# Point defects in crystals that contain zinc compared by change in volume per atom and distance to the site's neighbours

Listed are 9 point defects in crystals that contain zinc together with their change in volume per atom and distance to the site's neighbours. The values were calculated in UPET 0.3.1 with PET-OMat-S.

<table>
<tr><th>crystal</th><th>crystal structure</th><th>defect</th><th>change in volume (%)</th><th>mean distance to neighbours (Å)</th></tr>
<tr><td>Zn2BeS3</td><td>P3m1</td><td>25% In</td><td>6.28</td><td>2.666</td></tr>
<tr><td>Zn2SeS</td><td>R3m</td><td>Bi-doped, cell of 28 atoms</td><td>3.87</td><td>2.764</td></tr>
<tr><td>MnZn</td><td>CsCl type</td><td>Au-doped, cell of 32 atoms</td><td>2.22</td><td>2.704</td></tr>
<tr><td>MgZnCd2Te4</td><td>I-4</td><td>12.5% Bi</td><td>1.30</td><td>2.828</td></tr>
<tr><td>Ti2ZnCuSi4</td><td>P-4m2</td><td>25% Ta</td><td>1.09</td><td>2.791</td></tr>
<tr><td>ZnS</td><td>wurtzite</td><td>5.56% Cr</td><td>0.21</td><td>2.376</td></tr>
<tr><td>Ti2ZnCdO6</td><td>R3</td><td>Cu-doped, cell of 40 atoms</td><td>0.11</td><td>2.210</td></tr>
<tr><td>ZnCdSeS</td><td>R3m</td><td>25% P</td><td>-0.05</td><td>2.405</td></tr>
<tr><td>ZnO</td><td>wurtzite</td><td>5.56% Al</td><td>-0.29</td><td>1.814</td></tr>
</table>

The distance to the site's neighbours and the change in volume per atom tend to increase together: where the distance to the site's neighbours is larger, the change in volume per atom is mostly larger too. One departure from this pattern concerns MgZnCd2Te4 with 12.5% Bi and Zn2BeS3 with 25% In. The distance to the site's neighbours of MgZnCd2Te4 with 12.5% Bi is larger (2.828 Å against 2.666 Å), while its change in volume per atom is smaller (1.30 % against 6.28 %).